Table of band gap, surface energy and ionisation energy: films that contain sodium

Below are band gap, surface energy and ionisation energy for 10 films that contain sodium. The values come from PBE calculations run in the unnamed plane-wave code.

| crystal | crystal structure | film | band gap (eV) | surface energy (J/m²) | ionisation energy (eV) |
|---|---|---|---|---|---|
| K2NaAlAs2(010) | Ibam | 22.7 Å | 0.791 | 0.160 | 2.031 |
| NaSnP(11-20) | P6_3mc | 7.9 Å | 0.958 | 0.518 | 3.741 |
| NaFeF3(110) | Cmcm | 6.0 Å | 0.366 | 0.316 | 3.908 |
| NaLaSeO(11-20) | R3m | 6.0 Å | 1.753 | 0.551 | 4.259 |
| NaCuCl2(11-20) | P3m1 | 8.1 Å | 2.050 | 0.001 | 4.586 |
| NaGe2N3(110) | Cmc2_1 | 15.1 Å | 1.940 | 1.034 | 4.638 |
| Na3BiO4(100) | I-42m | 5.2 Å | 1.645 | 0.629 | 5.801 |
| NaNbO3(10-11) | R-3 | 4.5 Å | 3.899 | 0.530 | 6.474 |
| NaHClF(11-20) | R3m | 6.1 Å | 4.776 | 0.132 | 6.801 |
| Na3ScCl6(010) | P2_1/c | 10.8 Å | 3.376 | 0.247 | 7.059 |

- Crystals with a higher ionisation energy mostly have a larger band gap as well.
- The tendency does not always hold. For Na3BiO4(100), the ionisation energy is higher than for NaCuCl2(11-20) (5.801 eV against 4.586 eV), and still its band gap is smaller (1.645 eV against 2.050 eV).
- Split the table into the 3 crystals that contain chlorine and the rest. The mean ionisation energy is 6.149 eV in the first group and 4.407 eV in the second.